I ran r2SCAN+rVV10 calculations in the unnamed code for 8 crystals of two elements, and the table gives the width of the top valence band and volume per atom that came out of them.

```
crystal,structure,top valence band width (eV),volume per atom (Å³)
InSe,P6_3/mmc,1.76,29.6
GeSe,GeS type,1.71,23.7
Bi2Te3,tetradymite,1.29,35.0
CrCl3,R-3,1.16,22.1
HfS3,P2_1/m,1.12,20.4
Sb2Te3,tetradymite,1.49,32.8
CoBr2,CdI2 type,0.98,24.3
GaS,P6_3/mmc,2.08,21.6
```

I find the largest width of the top valence band for GaS, 2.08 eV, and the smallest for CoBr2, 0.98 eV. In this table I see no clear relation between the width of the top valence band and the volume per atom.